Crystals of the CdI2 type, calculated basal-plane Drude plasma energy, lattice parameter a and minimum optical phonon frequency

We calculated the basal-plane Drude plasma energy, lattice parameter a and minimum optical phonon frequency of 7 crystals of the CdI2 type with PBEsol, using VASP. The results are collected in the table.

| crystal | basal-plane Drude plasma energy (eV) | a (Å) | min. optical phonon at Γ (cm⁻¹) |
|---|---|---|---|
| V2C | 2.44 | 2.8611 | 226 |
| Nb2C | 3.16 | 3.1079 | 156 |
| Ta2C | 3.46 | 3.0964 | 129 |
| Ta2B | 5.37 | 3.1461 | 128 |
| Al2Pt | 6.13 | 2.9164 | 142 |
| NbW2 | 7.82 | 4.5086 | 157 |
| NbRe2 | 8.39 | 4.4227 | 106 |

Of the crystals in the table, NbRe2 had the highest basal-plane Drude plasma energy (8.39 eV) and V2C the lowest basal-plane Drude plasma energy (2.44 eV). As a tendency, a larger lattice parameter a went with a higher basal-plane Drude plasma energy in this table. Comparing Nb2C with Al2Pt gave an exception. Nb2C had a larger lattice parameter a, 3.1079 Å against 2.9164 Å, and still a basal-plane Drude plasma energy that was lower, 3.16 eV against 6.13 eV. Replacing one element by heavier members of its group gave the series V2C 2.44 eV, Nb2C 3.16 eV, Ta2C 3.46 eV. The basal-plane Drude plasma energy increased at each step. Taking only the 3 crystals that contain carbon gave a mean basal-plane Drude plasma energy of 3.02 eV. The other crystals averaged 6.93 eV. With almost equal lattice parameters a (2.8611 Å and 2.9164 Å), V2C and Al2Pt still came out with clearly different basal-plane Drude plasma energies, 2.44 eV and 6.13 eV.